Below are 12 oxygen vacancies. The maximum shift of a host atom and defect formation energy shown for them are PBEsol results from VASP.

```
crystal,crystal structure,defect,max. shift of a host atom (Å),defect formation energy (eV)
Mg3ZnO4,Pm-3m,"O vacancy (next to 4 Mg and 2 Zn), cell of 31 atoms",0.23,5.7
BaSrTi2O6,Pmm2,"O vacancy (site 1 of 4), cell of 29 atoms",0.18,5.3
LiNb2O4,Pnnm,"O vacancy (4-fold site), cell of 27 atoms",0.28,5.3
MgAlInO4,R3m,"O vacancy (next to 3 In and 1 Mg), cell of 27 atoms",0.06,4.7
WO3,P2_1/c,"O vacancy (site 1 of 6), cell of 31 atoms",0.43,4.2
MgZn2O3,P3m1,"O vacancy (site 4 of 6), cell of 35 atoms",0.32,3.8
Nb2CO,R-3m,"O vacancy, cell of 27 atoms",0.18,3.0
Ba2CuO3,Immm,"O vacancy (next to 2 Cu), cell of 29 atoms",0.15,2.2
NaCuO2,Cmcm,"O vacancy, cell of 31 atoms",0.16,2.0
VO2,Pnma,"O vacancy (2-fold site), cell of 23 atoms",0.29,1.9
MgO,rock salt,"O vacancy, cell of 53 atoms",0.01,1.3
CaTeO4,I4_1/a,"O vacancy, cell of 23 atoms",0.29,1.0
```

The O vacancy in Mg3ZnO4 has the highest defect formation energy here, 5.7 eV. The O vacancy in CaTeO4 has the lowest, 1.0 eV. Does the maximum shift of a host atom follow the defect formation energy? In this table, not in any clear way.